The table lists densities of states near the Fermi level for 13 crystals that contain palladium, calculated with PBEsol in GPAW 26.7.0. The crystal structures used here had been relaxed with LDA. Unlike the other columns, mean atomic mass is fixed by the formula.

| crystal | structure | DOS within 0.2 eV of the Fermi level (states/eV per atom) | mean atomic mass (u) |
|---|---|---|---|
| Al2PdSi2 | P-3m1 | 0.30 | 43.31 |
| Co2PdSi6 | P-3m1 | 0.26 | 43.64 |
| NiPdSi2 | Pmc2_1 | 0.27 | 55.32 |
| CoPdSi2 | Pmc2_1 | 0.28 | 55.38 |
| Al2PdGe2 | P-3m1 | 0.33 | 61.13 |
| Ni2PdPtSi2 | P3m1 | 0.40 | 79.18 |
| Al2PdSn2 | P-3m1 | 0.42 | 79.56 |
| Pd3PbS4 | Pmmm | 0.36 | 81.84 |
| PdIrSi2 | Pmc2_1 | 0.20 | 88.70 |
| PdPtSi2 | Pmc2_1 | 0.25 | 89.42 |
| LaGa3Pd | I-4m2 | 0.41 | 90.90 |
| InPd2As | Pmn2_1 | 0.28 | 100.65 |
| Pd2GeSn | Pmn2_1 | 0.24 | 101.05 |

Sorting by density of states near the Fermi level gives no recognisable pattern in mean atomic mass. Down the group, density of states near the Fermi level rises at each step: Al2PdSi2 0.30 states/eV per atom, Al2PdGe2 0.33 states/eV per atom, Al2PdSn2 0.42 states/eV per atom.